**Crystals of space group P-3m1: elastic constant C13, maximum zone-centre phonon frequency without LO shift and transverse speed of sound**

Elastic constant C13, maximum zone-centre phonon frequency without LO shift and transverse speed of sound were calculated for 8 crystals of space group P-3m1 with MACE-MPA-0 in MACE and are collected below.

```
crystal       C13 (GPa)  max. phonon at Γ, no LO shift (cm⁻¹)  transverse speed of sound (km/s)
Zr3HfCr2N6       129.66                                   456                             3.723
HfNb2CN2         202.57                                   515                             3.521
ScGaCu2O4         89.39                                   680                             2.984
HfTi2Pb3O9        69.36                                   801                             2.974
Fe3Co4Ni2Si3     123.82                                   288                             2.579
In3Rh2            61.70                                   175                             2.197
Na2AgI3           13.96                                   184                             1.300
In2AgAu2          46.05                                   139                             1.067
```

In most rows a higher transverse speed of sound goes with a higher elastic constant C13. Exception: Zr3HfCr2N6 has the higher transverse speed of sound (3.723 km/s vs 3.521 km/s for HfNb2CN2), but its elastic constant C13 is lower (129.66 GPa vs 202.57 GPa). Of all entries, HfNb2CN2 has the highest elastic constant C13 and Na2AgI3 the lowest (202.57 GPa and 13.96 GPa).